Density of states near the Fermi level and defect formation energy across point defects in crystals that contain niobium

We calculated the density of states near the Fermi level and defect formation energy of 13 point defects in crystals that contain niobium with PBE, using CP2K, and collect the values below.

| crystal | crystal structure | defect | DOS within 0.4 eV of the Fermi level (states/eV per atom) | defect formation energy (eV) |
|---|---|---|---|---|
| TiNbMo2 | C2/m | C interstitial, cell of 33 atoms | 0.9 | -0.2 |
| Ti2NbAl5 | Pmm2 | Al vacancy (site 3 of 5), −3% biaxial strain in the (100) plane, cell of 31 atoms | 0.6 | 1.6 |
| TaNbCN | P3m1 | C-on-N antisite, cell of 36 atoms | 0.5 | 2.1 |
| NbVC2 | R-3m | V-on-Nb antisite, cell of 28 atoms | 0.5 | 0.3 |
| ZrTiNbN3 | I4mm | N vacancy (next to 4 Nb, 1 Ti and 1 Zr), −1% biaxial strain in the (001) plane, cell of 29 atoms | 0.4 | 1.8 |
| TiNbCN | P4/mmm | Ti-on-Nb antisite, cell of 32 atoms | 0.4 | -1.1 |
| TaNb3C4 | Pm-3m | Nb vacancy, cell of 31 atoms | 0.3 | 4.6 |
| ZrNbN2 | P-3m1 | Zr vacancy, cell of 31 atoms | 0.3 | 3.0 |
| NbC | rock salt | N interstitial, cell of 33 atoms | 0.3 | 3.6 |
| Ta3NbC4 | P4/mmm | Nb vacancy, cell of 31 atoms | 0.3 | 4.2 |
| TaNbVN3 | Amm2 | V vacancy, cell of 29 atoms | 0.3 | 3.9 |
| BaSrNb2O6 | P4/mmm | O vacancy (site 2 of 3), cell of 29 atoms | 0.3 | 6.0 |
| NbN | WC type | N interstitial, cell of 55 atoms | 0.2 | 6.5 |

- The N interstitial in NbN reaches the highest defect formation energy in the table (6.5 eV), while the Ti-on-Nb antisite in TiNbCN has the lowest (-1.1 eV).
- As the defect formation energy grows, the density of states near the Fermi level tends to fall, though not in every case.
- Compare the Al vacancy in Ti2NbAl5 and the Ti-on-Nb antisite in TiNbCN: the defect formation energy is 1.6 eV for the Al vacancy in Ti2NbAl5 and -1.1 eV for the Ti-on-Nb antisite in TiNbCN, while the density of states near the Fermi level is 0.6 states/eV per atom and 0.4 states/eV per atom. Against the tendency, the density of states near the Fermi level of the Al vacancy in Ti2NbAl5 is higher.

The pure elements serve as the source and sink of atoms for the defect energies, and the defects carry no charge.